# Densities of states near the Fermi level in crystals of space group I4/mmm

Calculations with LDA in GPAW 26.7.0 gave the densities of states near the Fermi level of 13 crystals of space group I4/mmm. The table shows the results. The crystal structures had been relaxed with r2SCAN before these calculations. The formula alone gives the mean atomic mass. No calculation is needed for it.

| crystal | mean atomic mass (u) | DOS within 0.2 eV of the Fermi level (states/eV per atom) |
|---|---|---|
| LuNi2Si2 | 69.71 | 0.59 |
| Ba2IrO4 | 75.84 | 0.55 |
| BaCaPd4Bi4 | 143.90 | 0.54 |
| HfCo2Si2 | 70.51 | 0.53 |
| BaCaPd4Sb4 | 109.01 | 0.39 |
| BaCaPd4As4 | 90.28 | 0.39 |
| BaAg2Ge2 | 99.67 | 0.36 |
| Sr2VO4 | 41.45 | 0.34 |
| CaCu2Sn2 | 80.92 | 0.34 |
| BaCaPd4P4 | 72.70 | 0.33 |
| InCuAg2 | 98.53 | 0.31 |
| Ni2PtSi6 | 53.44 | 0.30 |
| InCuPd2 | 97.80 | 0.25 |

The density of states near the Fermi level is highest for LuNi2Si2, at 0.59 states/eV per atom. It is lowest for InCuPd2, at 0.25 states/eV per atom. In this set, the mean atomic mass does not follow the density of states near the Fermi level in any clear way. The mean density of states near the Fermi level is 0.30 states/eV per atom for the 3 crystals that contain copper. It is 0.43 states/eV per atom for the remaining ones. With 0.55 states/eV per atom and 0.54 states/eV per atom, Ba2IrO4 and BaCaPd4Bi4 hardly differ in density of states near the Fermi level. In mean atomic mass they clearly do, with 75.84 u and 143.90 u.